### Screening results: band gap and effective electron mass for crystals that contain tin

Using VASP with MS2, we computed the band gap and effective electron mass for a set of 11 crystals that contain tin, listed in the table that follows. All calculations start from structures relaxed earlier with r2SCAN.

```
crystal	band gap (eV)	electron mass (mₑ)
RbSn2N3O12 (R-3)	3.16	0.682
NaLaHfSnO6 (I-4)	4.46	0.626
Si4GeSnO12 (C2)	4.25	0.614
RbSn2P3O12 (R-3)	4.28	0.510
Sn2OF2 (P4_2/nmc)	2.10	0.494
ZrHfSn2O8 (Pm)	3.25	0.458
RbSn2As3O12 (R-3)	3.10	0.403
Sr2HfSnO6 (P4/mbm)	3.37	0.362
Cs2Sn2Br3Cl3 (Pmm2)	0.98	0.245
SiGeSn2O8 (I-4)	2.07	0.220
CsSnBr2Cl (P4/mmm)	0.57	0.120
```

The largest effective electron mass belongs to RbSn2N3O12 and the smallest effective electron mass to CsSnBr2Cl, with 0.682 mₑ and 0.120 mₑ respectively. The band gap and the effective electron mass follow each other fairly well. A larger band gap usually means a larger effective electron mass. Not every crystal fits, though. RbSn2P3O12 has a band gap of 4.28 eV against 3.16 eV for RbSn2N3O12, but its effective electron mass, at 0.510 mₑ, is smaller than the 0.682 mₑ of RbSn2N3O12. The band gap hardly separates RbSn2N3O12 from RbSn2As3O12 (3.16 eV against 3.10 eV), while the effective electron mass does, at 0.682 mₑ and 0.403 mₑ. A clean group trend shows up in RbSn2N3O12 0.682 mₑ, RbSn2P3O12 0.510 mₑ, RbSn2As3O12 0.403 mₑ. As one element moves down its group, the effective electron mass goes down each time.